Calculated change in volume per atom, distance to the site's neighbours and substitution energy of rubidium-doped crystals

For 11 rubidium-doped crystals, change in volume per atom, distance to the site's neighbours and substitution energy were calculated with PET-OMat-S using UPET 0.3.1. The results are given below.

\begin{tabular}{lrrrrr}
\hline
crystal & crystal structure & defect & change in volume (\%) & mean distance to neighbours (Å) & substitution energy (eV) \\
\hline
CsF & rock salt & Rb-doped, cell of 32 atoms & -1.11 & 2.963 & 0.0 \\
KBi2 & I4\_1/amd & Rb-doped, +3.6\% biaxial strain in the (001) plane, cell of 24 atoms & 0.65 & 4.098 & 0.0 \\
Ca2ZnGe3H2 & Pm & Rb-doped, cell of 32 atoms & 3.73 & 2.666 & 1.8 \\
K2Na3Br5 & I4/mmm & Rb-doped, cell of 50 atoms & 0.83 & 3.330 & 0.1 \\
KCuH3 & I4/mcm & Rb-doped, cell of 40 atoms & 1.84 & 2.903 & 0.2 \\
BaY2O4 & spinel & Rb-doped, cell of 56 atoms & 0.26 & 2.622 & 3.3 \\
Ba2NaOsO6 & Fm-3m & Rb-doped, cell of 40 atoms & 0.53 & 3.047 & 2.9 \\
BaCaAl8 & Cmmm & Rb-doped, cell of 40 atoms & -0.03 & 3.518 & 1.7 \\
KNaTiF6 & F-43m & Rb-doped, cell of 36 atoms & 0.90 & 3.022 & 0.0 \\
SrTiO3 & cubic perovskite & Rb-doped, cell of 40 atoms & 0.54 & 2.865 & 4.3 \\
Ba2LaCu3O6 & P4/mmm & Rb-doped, cell of 24 atoms & 0.50 & 2.949 & 3.3 \\
\hline
\end{tabular}

Sorting the entries by change in volume per atom does not produce any clear trend in substitution energy. The change in volume per atom ranges from -1.11 % for Rb-doped CsF to 3.73 % for Rb-doped Ca2ZnGe3H2.

Conditions: neutral defects, energies relative to the pure elements as the source and sink of atoms.